Here we have 8 point defects in crystals that contain hafnium, and for each of them the distance to the site's neighbours and gap between filled and empty levels as calculated with PBE. The calculations were run in VASP.

```
crystal     crystal structure                      defect  mean distance to neighbours (Å)  gap between filled and empty levels (eV)
SrHfSb2Te2               P4mm  Sn-doped, cell of 24 atoms                           3.0717                                      0.00
HfTiSn2S8                C2/m  Sb-doped, cell of 24 atoms                           2.5303                                      0.00
HfPtSi                   Pnma  Al-doped, cell of 24 atoms                           2.6945                                      0.00
HfSn3S8                  R-3m                    6.25% Cl                           2.8043                                      0.00
HfO2                   Pca2_1                      25% Zr                           2.1769                                      4.07
HfGeO4                   Cmmm                     6.25% N                           2.0529                                      0.61
Hf2SiGeO8                 I-4                     6.25% N                           1.8290                                      1.17
Ca2ZrHfS6                  R3  As-doped, cell of 30 atoms                           2.9000                                      0.27
```

On the whole, crystals with a larger distance to the site's neighbours have a smaller gap between filled and empty levels, though there are exceptions. One exception is As-doped Ca2ZrHfS6 compared with Sb-doped HfTiSn2S8. Although the distance to the site's neighbours of As-doped Ca2ZrHfS6 is larger, at 2.9000 Å against 2.5303 Å, its gap between filled and empty levels of 0.27 eV is larger than the 0.00 eV of Sb-doped HfTiSn2S8. The 3 crystals that contain oxygen have a mean gap between filled and empty levels of 1.95 eV, the others one of 0.05 eV.